## On the formation energy and density of states near the Fermi level of crystals that contain nickel

The table below lists the formation energy and density of states near the Fermi level of 20 crystals that contain nickel. All values were calculated with PBE using VASP 6.6.1.

| crystal | structure | formation energy (eV/atom) | DOS within 0.2 eV of the Fermi level (states/eV per atom) |
|---|---|---|---|
| CoNiPd2 | P4/mmm | 0.058 | 1.54 |
| Fe2Co3Ni | P3m1 | 0.042 | 1.13 |
| LaNi3Pb2 | P6/mmm | −0.006 | 1.13 |
| Fe2CoNi | P4mm | 0.022 | 1.05 |
| Fe4Ni2Cu | R-3m | 0.107 | 1.04 |
| Fe5Ni2 | C2/m | 0.017 | 1.01 |
| Fe3Ni4 | C2/m | −0.016 | 0.97 |
| CdNi3C | Pm-3m | −0.009 | 0.84 |
| Al4Co3Ni | R3 | −0.479 | 0.76 |
| TiNi4Si3 | R3 | −0.462 | 0.67 |
| Ni4CuPdSn2 | R-3m | −0.187 | 0.60 |
| TiNiSi4 | Amm2 | −0.204 | 0.56 |
| KFeNiAs2 | I-4m2 | −0.374 | 0.51 |
| Al5CoNi3Ru | Amm2 | −0.659 | 0.47 |
| CoNiSi2As2 | R3m | −0.161 | 0.46 |
| Al7Ni | Cmmm | −0.128 | 0.39 |
| Sc2Ni2Br3N3 | P-6m2 | −0.332 | 0.36 |
| AlNi2Ge | Heusler | −0.378 | 0.34 |
| CoNi3Si4 | R3 | −0.469 | 0.31 |
| NiPdSi4Ge2 | Pm | −0.068 | 0.29 |

At one end of the range lies Fe4Ni2Cu, with a formation energy of 0.107 eV/atom, and at the other end lies Al5CoNi3Ru, with a formation energy of −0.659 eV/atom. As a rule, though not without exceptions, the crystals with the higher formation energies are also those with the higher densities of states near the Fermi level. An exception is provided by NiPdSi4Ge2 and Al4Co3Ni. The formation energy is higher for NiPdSi4Ge2, at −0.068 eV/atom compared with −0.479 eV/atom, yet the density of states near the Fermi level of NiPdSi4Ge2 is lower, at 0.29 states/eV per atom compared with 0.76 states/eV per atom. When the 4 crystals that contain aluminium are taken separately, their formation energies average −0.411 eV/atom. The other crystals average −0.128 eV/atom.